**Calculated Debye temperature, Grüneisen parameter, formation energy and elastic constant C44 of crystals of space group P-4m2**

The table below lists the Debye temperature, Grüneisen parameter, formation energy and elastic constant C44 of 11 crystals of space group P-4m2, all calculated with PBEsol in Quantum ESPRESSO 7.5.

```json
[
  {"crystal": "GeSiC2", "elastic Debye temperature (K)": 880.3, "Grüneisen parameter at 300 K": 0.8, "formation energy (eV/atom)": 0.0534, "C44 (GPa)": 213.32},
  {"crystal": "InBN2", "elastic Debye temperature (K)": 650.7, "Grüneisen parameter at 300 K": 1.3, "formation energy (eV/atom)": -0.1209, "C44 (GPa)": 119.25},
  {"crystal": "AlBP2", "elastic Debye temperature (K)": 701.8, "Grüneisen parameter at 300 K": 0.6, "formation energy (eV/atom)": -0.2527, "C44 (GPa)": 87.86},
  {"crystal": "ScAlN2", "elastic Debye temperature (K)": 603.7, "Grüneisen parameter at 300 K": 0.7, "formation energy (eV/atom)": -1.5036, "C44 (GPa)": 70.94},
  {"crystal": "MgZnO2", "elastic Debye temperature (K)": 461.1, "Grüneisen parameter at 300 K": 0.7, "formation energy (eV/atom)": -2.0621, "C44 (GPa)": 69.49},
  {"crystal": "Ga2AsP", "elastic Debye temperature (K)": 376.9, "Grüneisen parameter at 300 K": 0.7, "formation energy (eV/atom)": -0.3548, "C44 (GPa)": 60.49},
  {"crystal": "NbSiC2", "elastic Debye temperature (K)": 442.1, "Grüneisen parameter at 300 K": 0.1, "formation energy (eV/atom)": 0.2415, "C44 (GPa)": 53.26},
  {"crystal": "Ga2SbP", "elastic Debye temperature (K)": 317.6, "Grüneisen parameter at 300 K": 0.7, "formation energy (eV/atom)": -0.1910, "C44 (GPa)": 46.49},
  {"crystal": "GaInAs2", "elastic Debye temperature (K)": 271.8, "Grüneisen parameter at 300 K": 0.7, "formation energy (eV/atom)": -0.2333, "C44 (GPa)": 42.46},
  {"crystal": "In2AsP", "elastic Debye temperature (K)": 259.2, "Grüneisen parameter at 300 K": 0.6, "formation energy (eV/atom)": -0.1970, "C44 (GPa)": 38.21},
  {"crystal": "MgCdTe2", "elastic Debye temperature (K)": 168.2, "Grüneisen parameter at 300 K": 0.4, "formation energy (eV/atom)": -0.5918, "C44 (GPa)": 17.44}
]
```

Of all the entries, MgCdTe2 shows the lowest elastic constant C44 and GeSiC2 the highest, with values of 17.44 GPa and 213.32 GPa respectively. The elastic constant C44 and the Debye temperature tend to rise together: most crystals with a higher elastic constant C44 also have a higher Debye temperature. A case that does not fit is that of InBN2 and AlBP2. The elastic constant C44 is 119.25 GPa for InBN2 and 87.86 GPa for AlBP2, and the Debye temperature is 650.7 K and 701.8 K, so the crystal with the higher elastic constant C44 here has the lower Debye temperature.